## Gap between filled and empty levels and outward shift of the neighbours of point defects in crystals that contain chlorine

Below are gap between filled and empty levels and outward shift of the neighbours of 8 point defects in crystals that contain chlorine. All values were calculated with PBE in Quantum ESPRESSO 7.5.

| crystal | crystal structure | defect | gap between filled and empty levels (eV) | mean outward shift of neighbours (Å) |
|---|---|---|---|---|
| Cs2KScCl6 | Fm-3m | K-on-Cs antisite, cell of 30 atoms | 4.020 | 0.0 |
| BaBrCl | P4/nmm | Br vacancy, cell of 23 atoms | 0.265 | 0.0 |
| NaCl | rock salt | Cl vacancy, cell of 31 atoms | 0.000 | 0.0 |
| Au2BrCl | I4_1md | Au-on-Cl antisite, −2.4% biaxial strain in the (001) plane, cell of 32 atoms | 1.665 | −0.3 |
| CsSrCl3 | Cmcm | Cl vacancy (5-fold site), cell of 29 atoms | 0.290 | 0.0 |
| K3Mn2Cl7 | I4/mmm | Cl vacancy (site 3 of 3), cell of 23 atoms | 0.000 | 0.3 |
| Cs2AgSbCl6 | Fm-3m | Cs vacancy, cell of 29 atoms | 0.000 | 0.1 |
| CsRbClF | P4mm | Cl vacancy, cell of 31 atoms | 0.089 | 0.0 |

A larger gap between filled and empty levels generally goes with a smaller outward shift of the neighbours here, though not in every case. One exception: the gap between filled and empty levels of the K-on-Cs antisite in Cs2KScCl6 is larger than that of the Au-on-Cl antisite in Au2BrCl, 4.020 eV against 1.665 eV, yet its outward shift of the neighbours, 0.0 Å, is larger than −0.3 Å.